### Computed formation energies for crystals of space group P3m1

For 13 crystals of space group P3m1, the formation energies were calculated with PBE in Quantum ESPRESSO. The values are collected in the following table. The mean atomic mass follows from the chemical formula, so it does not depend on the calculations.

| crystal | mean atomic mass (u) | formation energy (eV/atom) |
|---|---|---|
| InCuAuSb | 124.3 | −0.105 |
| LaSc2BiO6 | 53.4 | −2.743 |
| Zr3Hf2NbN6 | 67.3 | −1.601 |
| Al2Ga3BiN6 | 46.3 | −0.456 |
| CdHgSeS | 106.0 | −0.377 |
| ZnIn6GeN8 | 58.7 | 0.068 |
| Ga8Sb3As3P2 | 75.6 | −0.236 |
| ZnAg2SiH8 | 26.4 | 0.366 |
| Hg3TeS2 | 132.2 | −0.102 |
| Zr3Mo3CN5 | 53.6 | −0.842 |
| Al4Sb3As | 68.5 | −0.222 |
| TaAl2W | 104.7 | 0.083 |
| CdGeBiN | 102.0 | 0.363 |

Here the formation energy varies without clear regard to the mean atomic mass. The formation energy ranges from −2.743 eV/atom for LaSc2BiO6 to 0.366 eV/atom for ZnAg2SiH8.